### Degrees of spin polarisation near the Fermi level across crystals of space group P2/m

The table lists degrees of spin polarisation near the Fermi level for 8 crystals of space group P2/m, calculated with r2SCAN+rVV10 in VASP 6.6.1. Before the calculations, each structure was relaxed with PBE. Mean atomic masses follow from the chemical formulas and are not results of the calculations.

```
crystal,degree of spin polarisation (%),mean atomic mass (u)
Hf2TiCrN4,0,64.11
Co3PtTe4,23,110.28
MnCu5,24,62.11
Li4FeCuO4,31,21.11
CoCu2Pt,40,95.28
Ni2PdPt,47,104.72
CoNi2Pt,60,92.85
Li4MnCuO4,100,21.02
```

The highest degree of spin polarisation near the Fermi level is found for Li4MnCuO4 and the lowest degree of spin polarisation near the Fermi level for Hf2TiCrN4, at 100 % and 0 %. Across these crystals, the degree of spin polarisation near the Fermi level gives no clear indication of the mean atomic mass.